Below you will find 9 crystals that contain cobalt. Their density and mean nearest-neighbour distance were calculated with PBEsol, and VASP was the program used.

```
crystal             density (g/cm³)  mean nearest-neighbour distance (Å)
KCoO2 (R-3m)                    5.0                                 2.10
TiAl2Co2Ni (P-4m2)              5.4                                 2.33
Ti3Co4Cu (R-3m)                 7.7                                 2.43
Al2Co2CuPt (P-4m2)              7.9                                 2.43
LuGa5Co (P4/mmm)                8.6                                 2.56
Mn3Co4Ni (Amm2)                 9.5                                 2.39
CoPd3Pt2Si3 (Pm)               11.5                                 2.40
TaCo2Mo (Pmmm)                 12.6                                 2.60
Co2Cu2PtIr (P3m1)              14.1                                 2.52
```

As a general pattern, the density tends to be higher where the mean nearest-neighbour distance is larger. Some crystals may not follow it. Exceptions do occur, such as Ti3Co4Cu compared with Mn3Co4Ni. With 2.43 Å against 2.39 Å, Ti3Co4Cu has the larger mean nearest-neighbour distance, but its density (7.7 g/cm³) is lower than that of Mn3Co4Ni (9.5 g/cm³). Splitting the table into two groups helps. Those that contain platinum, 3 crystals in all, average 11.2 g/cm³ in density, compared with 8.1 g/cm³ for the rest.